**Computed minimum direct gaps of selected crystals of space group Pm that contain oxygen**

The following table summarises minimum direct gaps for 7 crystals of space group Pm that contain oxygen. The values were computed in VASP at the HSE06 level. The crystal structures had been relaxed beforehand with PBEsol. The mean atomic mass is not a result of the calculations but follows from the formula.

```json
[
  {"crystal": "Sc2AlGaCd2O8", "mean atomic mass (u)": 38.53, "minimum direct gap (eV)": 3.58},
  {"crystal": "La2LuAlO6", "mean atomic mass (u)": 57.58, "minimum direct gap (eV)": 5.02},
  {"crystal": "NaNbO3", "mean atomic mass (u)": 32.78, "minimum direct gap (eV)": 4.36},
  {"crystal": "Ba2Sc4ZrHfO12", "mean atomic mass (u)": 45.81, "minimum direct gap (eV)": 5.29},
  {"crystal": "KCuH2O2", "mean atomic mass (u)": 22.78, "minimum direct gap (eV)": 2.47},
  {"crystal": "Ba2SrTi3O9", "mean atomic mass (u)": 43.32, "minimum direct gap (eV)": 3.75},
  {"crystal": "TaNb2VO10", "mean atomic mass (u)": 41.26, "minimum direct gap (eV)": 3.32}
]
```

The minimum direct gap is largest for Ba2Sc4ZrHfO12, with 5.29 eV, and smallest for KCuH2O2, with 2.47 eV. The mean atomic mass and the minimum direct gap tend to rise together, with a higher mean atomic mass usually accompanied by a larger minimum direct gap. One departure from this is found for TaNb2VO10 compared with NaNbO3. The mean atomic mass is higher for TaNb2VO10 (41.26 u against 32.78 u), but the minimum direct gap is smaller (3.32 eV against 4.36 eV). Some of the crystals considered exist only on paper. Calculations of this kind do not settle whether all of them can be made.